Band gaps of crystals that contain oxygen

Here are 10 crystals that contain oxygen. The columns show band gaps. These are calculated values. The method is LDA, and the program is VASP 6.6.1. Before these calculations, the structures were relaxed. The method for that step was PBEsol. The atomic mass column needs no calculation. The formula fixes it.

```
crystal	mean atomic mass (u)	band gap (eV)
IrO2 (rutile)	74.74	0.0
HfWO4 (P4/mmm)	71.05	0.0
SrHfO3 (P4/mbm)	62.82	3.5
Ba2ZrO4 (I4/mmm)	61.41	3.0
Ca2Ta2O7 (Fd-3m)	50.37	2.3
ZrTi2WO8 (Pmmm)	41.57	0.0
SrTi2SnO6 (P4/mmm)	39.81	1.4
Ca5CdO6 (Cm)	34.07	2.3
AlGaO3 (R3)	28.94	3.9
LiNiO2 (I4_1/amd)	24.41	0.0
```

Sort the crystals by band gap. The mean atomic mass then shows no clear order.

LDA tends to underestimate band gaps. Measured values are usually larger.